# Computed density and elastic constant C11 for a set of crystals that contain cobalt

The table lists the density and elastic constant C11 of 20 crystals that contain cobalt, which I calculated with PBEsol in GPAW 26.7.0. Unlike the other columns, the mean atomic mass follows directly from the formula.

\begin{tabular}{lrrr}
\hline
crystal & density (g/cm³) & C11 (GPa) & mean atomic mass (u) \\
\hline
NbCoPb (half-Heusler) & 11.176 & 290 & 119.68 \\
HfCo (CsCl type) & 12.946 & 216 & 118.71 \\
CoPd3 (Cu3Au type) & 11.399 & 267 & 94.55 \\
TaCo3 (Cu3Au type) & 12.766 & 419 & 89.44 \\
HfCoSi (half-Heusler) & 9.341 & 264 & 88.50 \\
CoAg (P4/nmm) & 10.144 & 238 & 83.40 \\
TaAlCo2 (P4/mmm) & 10.782 & 334 & 81.45 \\
TiInFeCo (F-43m) & 8.639 & 306 & 69.37 \\
NbCo3 (Cu3Au type) & 9.676 & 407 & 67.43 \\
CoMoSi (half-Heusler) & 7.317 & 341 & 60.99 \\
TiCoAs (half-Heusler) & 7.080 & 305 & 60.57 \\
GaFe2Co3 (P4/mmm) & 8.768 & 281 & 59.70 \\
NbMnAlCo (F-43m) & 7.606 & 380 & 58.44 \\
TiCo (CsCl type) & 6.951 & 244 & 53.40 \\
LiGa2Co (Heusler) & 6.911 & 155 & 51.33 \\
ZnCo3C (Pm-3m) & 8.361 & 496 & 50.84 \\
AlCoCu (half-Heusler) & 6.051 & 152 & 49.82 \\
Co2P (antifluorite) & 7.392 & 463 & 49.61 \\
ScCo3C (Pm-3m) & 7.247 & 438 & 46.75 \\
Co2NCl (P-4m2) & 5.683 & 238 & 41.83 \\
\hline
\end{tabular}

The elastic constant C11 and the density do not appear to be related in any clear way here. ZnCo3C has the highest elastic constant C11 in the table (496 GPa), and AlCoCu has the lowest elastic constant C11 (152 GPa).